Elastic constant C11 and formation energy of crystals that contain titanium

The elastic constant C11 and formation energy listed here for 8 crystals that contain titanium are calculated values. We obtained them with PET-OMat-S in UPET.

| crystal | C11 (GPa) | formation energy (eV/atom) |
|---|---|---|
| Ti4NbN5 (I4/m) | 508.3 | −1.61 |
| Ti2VN3 (I4/mmm) | 486.8 | −1.53 |
| Ti3Si3N8 (R3) | 271.5 | −1.10 |
| TiMoHN (R3m) | 412.6 | −0.74 |
| Ti4CrFe2Ni (R3m) | 249.7 | −0.30 |
| TiTaCo2 (P4/mmm) | 262.8 | −0.28 |
| TiCoCuRu (P4mm) | 226.9 | −0.14 |
| TiMo3C4 (P3m1) | 333.1 | 0.01 |

- Of the crystals listed, Ti4NbN5 has the highest elastic constant C11 (508.3 GPa) and TiCoCuRu the lowest (226.9 GPa).
- Across the table, a higher formation energy tends to go with a lower elastic constant C11.
- TiMo3C4 and Ti4CrFe2Ni are an example where the tendency fails: the formation energy of TiMo3C4 is higher (0.01 eV/atom against −0.30 eV/atom), and still its elastic constant C11, 333.1 GPa, is higher than the 249.7 GPa found for Ti4CrFe2Ni.
- The 4 crystals that contain nitrogen have a mean elastic constant C11 of 419.8 GPa. The others have a mean of 268.1 GPa.